Calculated outward shift of the neighbours, defect formation energy and maximum shift of a host atom for germanium vacancies

For 16 germanium vacancies we calculated the outward shift of the neighbours, defect formation energy and maximum shift of a host atom with PBE, using GPAW, and the results are collected in the table below.

| crystal | crystal structure | defect | mean outward shift of neighbours (Å) | defect formation energy (eV) | max. shift of a host atom (Å) |
|---|---|---|---|---|---|
| SiGe2 | P3m1 | Ge vacancy (site 8 of 8), cell of 35 atoms | -0.43 | 2.13 | 0.434 |
| Ge5Sn | P3m1 | Ge vacancy (site 5 of 5), cell of 23 atoms | -0.29 | 1.36 | 0.317 |
| SiGeO4 | Cc | Ge vacancy (site 1 of 2), cell of 23 atoms | -0.27 | 11.57 | 0.576 |
| Si5Ge7 | Cm | Ge vacancy (site 7 of 7), cell of 35 atoms | -0.25 | 3.27 | 0.392 |
| SiGe3 | R-3m | Ge vacancy (site 3 of 3), cell of 31 atoms | -0.19 | 2.19 | 0.388 |
| Si2Ge | Cm | Ge vacancy (site 1 of 4), cell of 35 atoms | -0.19 | 3.02 | 0.293 |
| SiGe7 | P3m1 | Ge vacancy (site 4 of 7), cell of 31 atoms | -0.18 | 2.21 | 0.371 |
| SiGe11 | Cm | Ge vacancy (site 3 of 11), cell of 23 atoms | -0.12 | 2.61 | 0.438 |
| Si3Ge | P2_1/m | Ge vacancy (next to 3 Ge and 1 Si), cell of 31 atoms | -0.09 | 2.23 | 0.426 |
| Ge3Sn | P6_3mc | Ge vacancy (next to 3 Ge and 1 Sn), cell of 31 atoms | -0.08 | 1.83 | 0.700 |
| WSiGe | I4mm | Ge vacancy, −1% biaxial strain in the (001) plane, cell of 26 atoms | -0.04 | 1.58 | 0.224 |
| Ge | R-3 | Ge vacancy (site 1 of 2), +1% biaxial strain in the (0001) plane, cell of 31 atoms | 0.00 | 1.29 | 0.707 |
| AlGeAsSe | P4/mmm | Ge vacancy, cell of 31 atoms | 0.03 | 0.00 | 0.168 |
| GeS2 | – | Ge vacancy, sheet, cell of 35 atoms | 0.12 | 3.81 | 0.448 |
| Ge5SnN8 | F-43m | Ge vacancy (6-fold site), cell of 27 atoms | 0.15 | 7.40 | 0.182 |
| Ge5Te4S | Cm | Ge vacancy (site 2 of 5), cell of 29 atoms | 0.30 | 0.43 | 0.459 |

Within this table, the outward shift of the neighbours and the defect formation energy show no clear relation to each other. The largest outward shift of the neighbours in the table belongs to the Ge vacancy in Ge5Te4S, at 0.30 Å, while the Ge vacancy in SiGe2 has the smallest, at -0.43 Å. The mean outward shift of the neighbours is -0.20 Å among the 9 crystals that contain silicon and 0.03 Å among those that do not. The defects here carry no charge, and their energies assume exchange of atoms with the pure elements.